## Crystals of space group C2/m: transverse speed of sound and band gap

We calculated the transverse speed of sound and band gap of 8 crystals of space group C2/m with PBEsol, using the unnamed code. The values are collected below.

| crystal | transverse speed of sound (km/s) | band gap (eV) |
|---|---|---|
| TaGaO4 | 3.08 | 4.2 |
| Zn2AlGa2InO8 | 3.65 | 2.2 |
| SrTaNO2 | 3.73 | 1.1 |
| SiSn | 2.88 | 0.3 |
| Co2NiCuSn4 | 2.43 | 0.0 |
| MgVSe2 | 2.87 | 0.0 |
| Ni2Pt2W | 2.57 | 0.0 |
| Mg2Zn2SiGeS8 | 2.74 | 0.0 |

Crystals with a higher transverse speed of sound mostly have a larger band gap as well. SrTaNO2 and TaGaO4 break the pattern. SrTaNO2 has the higher transverse speed of sound, 3.73 km/s to 3.08 km/s, but its band gap is smaller, 1.1 eV to 4.2 eV. The 3 crystals that contain oxygen have a mean band gap of 2.5 eV, the others one of 0.1 eV.